Each row of the table corresponds to one of 11 films with (010) faces and gives its density of states near the Fermi level, work function and surface energy. The values were calculated with r2SCAN+rVV10 using the unnamed plane-wave code.

```
crystal,crystal structure,film,DOS within 0.2 eV of the Fermi level (states/eV per atom),work function (eV),surface energy (J/m²)
ZrHfTiN3(010),Imm2,6.7 Å,0.325,2.396,1.8
TiSi(010),Cmmm,8.4 Å,0.759,3.614,1.4
AuPdSn8(010),C222,11.5 Å,0.414,4.194,0.6
NbWMo2(010),Cmm2,4.5 Å,0.932,4.597,3.2
Cu4Pd(010),I4/m,7.3 Å,0.313,4.656,2.0
LiGaCo2O4(010),C2/m,5.7 Å,0.642,4.673,1.3
NiSn(010),Pnma,9.5 Å,0.512,4.675,1.6
NiSb2(010),Pnnm,9.4 Å,0.509,4.728,1.0
NiPtSi2(010),Pmc2_1,17.4 Å,0.404,4.771,2.5
NiPtSiGe(010),P2_1/m,7.1 Å,0.509,4.883,1.8
GaNiPdAs(010),Pmn2_1,16.9 Å,0.425,4.983,1.6
```

There is no evident connection between the surface energy and the density of states near the Fermi level of the crystals listed here.